Calculated substitution energy, density of states near the Fermi level, distance to the site's neighbours and change in volume per atom for silver-doped crystals

Each row holds one of 10 silver-doped crystals, with its substitution energy, density of states near the Fermi level, distance to the site's neighbours and change in volume per atom as calculated by PBEsol in the unnamed code.

| crystal | crystal structure | defect | substitution energy (eV) | DOS within 0.4 eV of the Fermi level (states/eV per atom) | mean distance to neighbours (Å) | change in volume (%) |
|---|---|---|---|---|---|---|
| CoNi3Si8 | Cmmm | Ag-doped, cell of 24 atoms | 3.498 | 0.263 | 2.49 | 4.54 |
| NiB | Cmcm | Ag-doped, cell of 24 atoms | 3.127 | 0.337 | 2.28 | 3.88 |
| WSi2 | I4/mmm | Ag-doped, cell of 27 atoms | 2.937 | 0.291 | 2.66 | 1.69 |
| CdSe | rock salt | Ag-doped, cell of 32 atoms | 1.172 | 0.331 | 2.81 | −0.67 |
| LaAu | Cmcm | Ag-doped, −0.5% biaxial strain in the (001) plane, cell of 24 atoms | 1.112 | 0.845 | 3.15 | 0.22 |
| Sr2AlGa3Au4 | C222 | Ag-doped, cell of 30 atoms | 0.952 | 0.437 | 2.62 | 0.19 |
| TiAu2 | I4/mmm | Ag-doped, cell of 27 atoms | 0.631 | 0.689 | 2.81 | 0.01 |
| Nb3Au2 | I4/mmm | Ag-doped, cell of 25 atoms | 0.631 | 0.649 | 3.01 | −0.06 |
| Ti2Cu | I4/mmm | Ag-doped, cell of 27 atoms | 0.373 | 0.770 | 2.78 | 1.45 |
| Cu3SbTe4 | I-42m | Ag-doped, cell of 32 atoms | 0.165 | 0.410 | 2.70 | 1.32 |

In most cases, a crystal whose density of states near the Fermi level is higher has a lower substitution energy. Ag-doped LaAu breaks the pattern relative to Ag-doped Cu3SbTe4. Its density of states near the Fermi level is higher (0.845 states/eV per atom against 0.410 states/eV per atom), while its substitution energy is higher (1.112 eV against 0.165 eV). Ag-doped NiB and Ag-doped CdSe match closely in density of states near the Fermi level (0.337 states/eV per atom against 0.331 states/eV per atom) and still differ clearly in substitution energy (3.127 eV against 1.172 eV).